### Calculated effective electron mass, effective hole mass and band gap for crystals that contain germanium

This entry covers 10 crystals that contain germanium. Their effective electron mass, effective hole mass and band gap come from LAK calculations run in VASP 6.6.1. All calculations start from structures that had already been relaxed with r2SCAN. The mean atomic mass needs no calculation, since the formula alone fixes it.

| crystal | electron mass (mₑ) | hole mass (mₑ) | mean atomic mass (u) | band gap (eV) |
|---|---|---|---|---|
| In4GeP2Te (I-42m) | 0.1 | 0.14 | 90.18 | 0.669 |
| Cd4Si3GeN8 (P1) | 0.3 | 1.10 | 44.91 | 2.122 |
| SiGeSn2 (P-4m2) | 0.1 | 0.08 | 84.53 | 0.607 |
| Si5GeP8 (Cc) | 0.5 | 1.82 | 32.92 | 1.074 |
| HfSi2GeO8 (Pm) | 0.7 | 1.63 | 36.27 | 2.845 |
| ZrSi2GeO8 (Pm) | 0.8 | 1.70 | 29.00 | 2.232 |
| SiGeP2O (P2_1) | 0.4 | 0.82 | 35.73 | 1.773 |
| CsGeI3 (P4/mbm) | 0.1 | 0.05 | 117.25 | 0.529 |
| TiSi2GeO8 (Pm) | 1.2 | 1.53 | 25.39 | 1.986 |
| Si5GeN8 (Cc) | 0.5 | 1.47 | 23.22 | 5.235 |

A larger effective hole mass tends to come with a larger effective electron mass in this table. It does not hold for Si5GeP8 and TiSi2GeO8. Here the crystal with the larger effective hole mass, Si5GeP8 (1.82 mₑ against 1.53 mₑ), is also the one whose effective electron mass is smaller (0.5 mₑ against 1.2 mₑ). Of all the crystals listed, Si5GeP8 comes out with the largest effective hole mass (1.82 mₑ), while CsGeI3 has the smallest (0.05 mₑ).